The density, minimum optical phonon frequency, bulk modulus and shear modulus of 11 crystals that contain sulfur were calculated with MACE at the MACE-MPA-0+D3(BJ) level and are collected in the table.

| crystal | density (g/cm³) | min. optical phonon at Γ (cm⁻¹) | bulk modulus (GPa) | shear modulus (GPa) |
|---|---|---|---|---|
| BiSb3S6 (Cm) | 5.25 | 50 | 31.3 | 14.8 |
| SnS2 (CdI2 type) | 4.56 | 201 | 42.2 | 26.0 |
| MgZn4S5 (R3m) | 3.69 | 41 | 73.0 | 25.7 |
| Sn3Se4S2 (Cm) | 5.54 | 50 | 29.8 | 18.5 |
| Mg2ZnCd2S5 (Imm2) | 3.62 | 38 | 62.4 | 18.1 |
| Cs2Pt3Se2S2 (Fmm2) | 7.44 | 40 | 23.8 | 6.6 |
| Ta2Te2S9 (Fdd2) | 5.00 | 20 | 27.4 | 9.8 |
| Sb2SeSI2 (Pmc2_1) | 5.44 | 23 | 21.7 | 10.3 |
| ZrTiSe2S2 (P3m1) | 4.63 | 30 | 44.1 | 20.2 |
| In2SeS (Pmn2_1) | 5.73 | 37 | 41.4 | 18.1 |
| Zr2Se3S (Cm) | 5.21 | 48 | 35.2 | 24.4 |

The bulk modulus generally follows the shear modulus: where one is higher, the other is usually higher. Not every pair fits. Zr2Se3S has a shear modulus of 24.4 GPa and Mg2ZnCd2S5 one of 18.1 GPa, yet the bulk modulus of Zr2Se3S (35.2 GPa) is lower than that of Mg2ZnCd2S5 (62.4 GPa).